Table of transverse speed of sound and Poisson's ratio for crystals that contain sulfur

For 14 crystals that contain sulfur, the transverse speed of sound and Poisson's ratio were calculated with r2SCAN using the unnamed plane-wave code. The results are collected in the following table.

| crystal | structure | transverse speed of sound (km/s) | Poisson's ratio |
|---|---|---|---|
| FeS2 | Pnnm | 5.259 | 0.16 |
| Eu3Te2S | P-3m1 | 2.112 | 0.21 |
| Sn4Se3S5 | R3m | 2.375 | 0.23 |
| KCrS2 | R-3m | 3.528 | 0.24 |
| V2NiS4 | C2/m | 3.668 | 0.25 |
| BaZrS3 | Pnma | 2.650 | 0.26 |
| Sn3Se2S | Immm | 2.292 | 0.27 |
| Zn3SeS2 | Imm2 | 2.721 | 0.30 |
| LiIn2BiS2 | I-4m2 | 1.749 | 0.31 |
| InCuSeS | Cc | 2.196 | 0.33 |
| InCuSeS | Pmm2 | 2.180 | 0.34 |
| ZnCd5SeS5 | P31m | 1.966 | 0.36 |
| Hg5Se2S3 | I-4m2 | 1.352 | 0.38 |
| Hg4SeS3 | P3m1 | 1.365 | 0.38 |

Crystals with a higher Poisson's ratio tend to have a lower transverse speed of sound, although the relation is not strict. The trend does not hold for all pairs. The Poisson's ratio of Zn3SeS2 is higher than that of Eu3Te2S (0.30 against 0.21), but its transverse speed of sound is higher (2.721 km/s against 2.112 km/s).